Listed below are the change in volume per atom and distance to the site's neighbours of 18 point defects in crystals that contain aluminium. The values were calculated with MACE 0.3.16 at the MACE-MPA-0 level.

<table>
<tr><th>crystal</th><th>crystal structure</th><th>defect</th><th>change in volume (%)</th><th>mean distance to neighbours (Å)</th></tr>
<tr><td>InAlN2</td><td>P3m1</td><td>11.1% Zn</td><td>-2.071</td><td>2.04</td></tr>
<tr><td>MgTiAl2O6</td><td>P-3m1</td><td>Cu-doped, cell of 40 atoms</td><td>-1.756</td><td>2.06</td></tr>
<tr><td>YAl4N5</td><td>C2/m</td><td>Zr-doped, cell of 60 atoms</td><td>2.079</td><td>2.21</td></tr>
<tr><td>AlIn3N4</td><td>R3m</td><td>Pb-doped, cell of 32 atoms</td><td>0.963</td><td>2.22</td></tr>
<tr><td>Al2InN3</td><td>Cmc2_1</td><td>Cd-doped, cell of 36 atoms</td><td>-0.105</td><td>2.26</td></tr>
<tr><td>YSc3Al2N6</td><td>Cm</td><td>16.7% C</td><td>1.675</td><td>2.27</td></tr>
<tr><td>AlGaIn2As4</td><td>P-42m</td><td>Si-doped, cell of 32 atoms</td><td>-2.267</td><td>2.44</td></tr>
<tr><td>Al6InAs2P5</td><td>Imm2</td><td>10% Ge</td><td>1.454</td><td>2.48</td></tr>
<tr><td>Al2S3</td><td>R-3c</td><td>Se-doped, cell of 30 atoms</td><td>0.917</td><td>2.51</td></tr>
<tr><td>GaAlP2</td><td>P-4m2</td><td>Se-doped, cell of 32 atoms</td><td>0.665</td><td>2.55</td></tr>
<tr><td>Al2CoNi</td><td>P4/mmm</td><td>12.5% Pt</td><td>1.707</td><td>2.56</td></tr>
<tr><td>MnAlCoSi</td><td>F-43m</td><td>Bi-doped, cell of 32 atoms</td><td>4.677</td><td>2.59</td></tr>
<tr><td>Al3Cu5</td><td>C2/m</td><td>Fe-doped, cell of 24 atoms</td><td>0.023</td><td>2.63</td></tr>
<tr><td>TiNbAl2Ru4</td><td>R-3m</td><td>Ge-doped, cell of 32 atoms</td><td>-0.223</td><td>2.65</td></tr>
<tr><td>Al6NiPt3</td><td>P3m1</td><td>Cu-doped, cell of 30 atoms</td><td>-0.749</td><td>2.68</td></tr>
<tr><td>Al3Ir</td><td>P6_3/mmc</td><td>4.17% Ga</td><td>0.222</td><td>2.77</td></tr>
<tr><td>AlIn2SbAs2</td><td>P3m1</td><td>Te-doped, −1.6% biaxial strain in the (0001) plane, cell of 24 atoms</td><td>0.404</td><td>2.88</td></tr>
<tr><td>Al2GaInSb4</td><td>Cm</td><td>Pb-doped, cell of 32 atoms</td><td>0.726</td><td>2.93</td></tr>
</table>

The upper end of the change in volume per atom range is occupied by Bi-doped MnAlCoSi (4.677 %) and the lower end by Si-doped AlGaIn2As4 (-2.267 %). Within this table, the change in volume per atom shows no systematic dependence on the distance to the site's neighbours. Although the distances to the site's neighbours of Al2CoNi with 12.5% Pt and Bi-doped MnAlCoSi are almost equal, at 2.56 Å and 2.59 Å, their changes in volume per atom differ markedly, at 1.707 % and 4.677 %.